We calculated the maximum atomic spin moments of 17 crystals that contain vanadium with LDA, using Quantum ESPRESSO, and collected the results in the table below. The geometries were taken from an earlier relaxation with r2SCAN. Unlike the other columns, the mean atomic mass was derived from the formula rather than calculated.

```
crystal    structure  max. spin moment of an atom (μB)  mean atomic mass (u)
VPb2O4        I4/mmm                             0.632                 75.62
HfVF6          Fm-3m                             2.175                 42.93
Ca2VO4        I4/mmm                             0.526                 27.87
V4GaS8         F-43m                             0.003                 40.77
HfVO4         I4_1md                             0.776                 48.90
HfTi2VO8        C222                             0.708                 37.76
Hf3VO8            Cm                             0.695                 59.53
VCrO4           Cmcm                             2.272                 27.82
BaSrHfVO6      F-43m                             0.713                 55.04
HfTa2VO8        C222                             1.860                 59.94
Hf3VO8          Cmmm                             0.791                 59.53
ZrVN2         P4/mmm                             0.575                 42.55
V4GaTe8        F-43m                             1.469                 99.56
TaNb2VO8        Cmm2                             1.683                 45.47
VCrO3            R3c                             2.452                 30.19
BaSrZrVO6      F-43m                             0.651                 46.31
VCrF6            R-3                             2.424                 27.12
```

The largest maximum atomic spin moment in the table was found for VCrO3, at 2.452 μB, and the smallest for V4GaS8, at 0.003 μB. No clear relation between the mean atomic mass and the maximum atomic spin moment was found in this table. A mean maximum atomic spin moment of 2.383 μB was found for the 3 crystals that contain chromium, and one of 0.947 μB for the rest. The crystals Ca2VO4 and VCrO4 had nearly the same mean atomic mass (27.87 u and 27.82 u) but clearly different values of maximum atomic spin moment (0.526 μB and 2.272 μB).